**Debye temperature, elastic constant C11 and formation energy for a set of crystals of space group P-43m: calculated values**

The following table contains 12 crystals of space group P-43m. For each, the Debye temperature, elastic constant C11 and formation energy were computed with MACE-MPA-0 in MACE 0.3.16.

```json
[
  {"crystal": "Na3LiI4", "elastic Debye temperature (K)": 91.77, "C11 (GPa)": 15.35, "formation energy (eV/atom)": -1.35},
  {"crystal": "Na3LiBr4", "elastic Debye temperature (K)": 98.40, "C11 (GPa)": 15.73, "formation energy (eV/atom)": -1.65},
  {"crystal": "GeSn3Pb4", "elastic Debye temperature (K)": 107.75, "C11 (GPa)": 36.99, "formation energy (eV/atom)": 0.21},
  {"crystal": "Ga3In5Ir4", "elastic Debye temperature (K)": 120.07, "C11 (GPa)": 123.93, "formation energy (eV/atom)": -0.19},
  {"crystal": "Ge4SnPb3", "elastic Debye temperature (K)": 144.31, "C11 (GPa)": 43.17, "formation energy (eV/atom)": 0.20},
  {"crystal": "Zn3Sb2P4", "elastic Debye temperature (K)": 154.08, "C11 (GPa)": 71.29, "formation energy (eV/atom)": 0.14},
  {"crystal": "Na3LiCl4", "elastic Debye temperature (K)": 175.98, "C11 (GPa)": 21.16, "formation energy (eV/atom)": -1.86},
  {"crystal": "Ni4N", "elastic Debye temperature (K)": 211.36, "C11 (GPa)": 191.27, "formation energy (eV/atom)": 0.22},
  {"crystal": "Si3Sn5", "elastic Debye temperature (K)": 220.29, "C11 (GPa)": 78.23, "formation energy (eV/atom)": 0.14},
  {"crystal": "NbCu3S4", "elastic Debye temperature (K)": 292.20, "C11 (GPa)": 89.41, "formation energy (eV/atom)": -0.61},
  {"crystal": "In4PN3", "elastic Debye temperature (K)": 314.67, "C11 (GPa)": 138.00, "formation energy (eV/atom)": 0.06},
  {"crystal": "Si3Ge5", "elastic Debye temperature (K)": 378.66, "C11 (GPa)": 117.19, "formation energy (eV/atom)": 0.02}
]
```

In general, the elastic constant C11 is higher where the Debye temperature is higher, with some exceptions. The tendency does not hold for Na3LiCl4 and Ga3In5Ir4: with 175.98 K the Debye temperature of Na3LiCl4 is higher than the 120.07 K of Ga3In5Ir4, while the elastic constant C11 of Na3LiCl4, 21.16 GPa, is lower than that of Ga3In5Ir4, 123.93 GPa. For the 3 crystals that contain sodium, the Debye temperature averages 122.05 K. The corresponding figure for the other crystals is 215.93 K.